**Crystals of space group Cmmm: minimum direct gaps**

For 8 crystals of space group Cmmm, the minimum direct gaps were calculated with LDA, using FLEUR. The results are gathered in the table below. These calculations start from structures that had been relaxed with PBE, not with the method used for the values themselves. The mean atomic mass follows from the formula alone, so it is not among the calculated results.

| crystal | minimum direct gap (eV) | mean atomic mass (u) |
|---|---|---|
| TaSbO4 | 1.0 | 61.1 |
| BiSbO4 | 1.8 | 65.8 |
| HfSnO4 | 2.0 | 60.2 |
| ZrTiO4 | 2.1 | 33.8 |
| NaLiTa2O6 | 2.7 | 48.8 |
| Mg3ZnO4 | 3.2 | 25.3 |
| Si3GeO8 | 3.5 | 23.7 |
| Na6BrCl5 | 4.4 | 32.9 |

The minimum direct gap and the mean atomic mass tend to move in opposite directions: where the minimum direct gap is larger, the mean atomic mass is mostly lower. We should not read too much into this tendency. For BiSbO4 the minimum direct gap is 1.8 eV and for TaSbO4 it is 1.0 eV, so BiSbO4 has the larger minimum direct gap. Its mean atomic mass, however, is higher, at 65.8 u against 61.1 u. The minimum direct gap of Na6BrCl5, 4.4 eV, is the largest in the table, while that of TaSbO4, 1.0 eV, is the smallest.